# Band gap, work function and mean nearest-neighbour distance in films with (110) faces

With r2SCAN in VASP, we calculate the band gap, work function and mean nearest-neighbour distance of 12 films with (110) faces and list them below.

```
crystal          crystal structure    film  band gap (eV)  work function (eV)  mean nearest-neighbour distance (Å)
NiRu2Si2Ge(110)             P4/mmm   6.3 Å           0.00               4.886                                2.444
Al2Ru(110)                  I4/mmm  17.8 Å           0.00               4.431                                2.554
RhSb3(110)                    Im-3   9.8 Å           0.00               4.702                                2.577
TiNbRu2(110)               Heusler   6.6 Å           0.00               4.547                                2.634
Al4Cu(110)                  I4/mmm   8.0 Å           0.00               4.457                                2.634
AuW(110)                 CsCl type  18.1 Å           0.00               5.050                                2.749
YAuSn(110)            half-Heusler   7.0 Å           0.00               4.133                                2.860
CdAg(110)                CsCl type  11.7 Å           0.00               4.458                                2.890
LuAu(110)                CsCl type  14.8 Å           0.00               3.613                                2.963
LaSe(110)                rock salt   6.4 Å           0.00               2.284                                2.977
LiBi(110)                   P4/mmm  14.2 Å           0.00               3.820                                3.068
NaBi(110)                   P4/mmm   9.6 Å           0.00               3.024                                3.261
```

The mean nearest-neighbour distance ranges from 2.444 Å for NiRu2Si2Ge(110) to 3.261 Å for NaBi(110). On the whole, the crystals with the larger mean nearest-neighbour distance have the smaller work function. The tendency fails for AuW(110) against Al2Ru(110): the mean nearest-neighbour distance of AuW(110) is larger (2.749 Å versus 2.554 Å), and still its work function is larger (5.050 eV versus 4.431 eV). A similar mean nearest-neighbour distance does not guarantee a similar work function: LuAu(110) and LaSe(110) give 2.963 Å and 2.977 Å, but 3.613 eV and 2.284 eV.